## Crystals of three elements: effective electron mass, formation energy and effective hole mass

For 16 crystals of three elements we calculated the effective electron mass, formation energy and effective hole mass with PBE+D3, using SIESTA 5.4.2. The results are collected in the table below. The mean atomic mass is not a calculated quantity but follows directly from the chemical formula.

| crystal | electron mass (mₑ) | mean atomic mass (u) | formation energy (eV/atom) | hole mass (mₑ) |
|---|---|---|---|---|
| BaSrO4 (P4/mmm) | 0.562 | 48 | -2.035 | 2.79 |
| KLi3Br4 (Pm-3m) | 0.378 | 47 | -1.893 | 0.98 |
| Ba5CdO6 (Pmmm) | 0.446 | 75 | -2.525 | 0.95 |
| Ag2BrF (P4/nmm) | 0.276 | 79 | -0.789 | 0.88 |
| Mg3Zn4O7 (R3m) | 0.244 | 32 | -2.013 | 0.88 |
| Cd2PbTe3 (P3m1) | 0.199 | 136 | -0.294 | 0.57 |
| Mg2HgS3 (P6_3mc) | 0.179 | 58 | -1.232 | 0.50 |
| Mg3ZnSe4 (Cm) | 0.170 | 57 | -1.123 | 0.46 |
| Al7InP8 (R3m) | 0.341 | 34 | -0.578 | 0.40 |
| MgHgS2 (P-4m2) | 0.161 | 72 | -0.950 | 0.39 |
| MgZnSe2 (Cm) | 0.147 | 62 | -0.955 | 0.39 |
| GaInS2 (P-6m2) | 0.153 | 62 | -0.691 | 0.33 |
| GaInS2 (R3m) | 0.155 | 62 | -0.685 | 0.29 |
| Zn3CdP8 (C222) | 0.263 | 46 | -0.155 | 0.25 |
| Zn3Cd5Te8 (Cm) | 0.070 | 111 | -0.323 | 0.19 |
| Ga3In2N5 (C2) | 0.070 | 51 | -0.405 | 0.19 |

The effective hole mass and the effective electron mass broadly increase together across the table. This tendency is not without exceptions. Mg3ZnSe4 has a larger effective hole mass than Zn3CdP8 (0.46 mₑ against 0.25 mₑ), yet its effective electron mass is smaller (0.170 mₑ against 0.263 mₑ). The mean effective electron mass is 0.417 mₑ for the 3 crystals that contain oxygen and 0.197 mₑ for those that do not.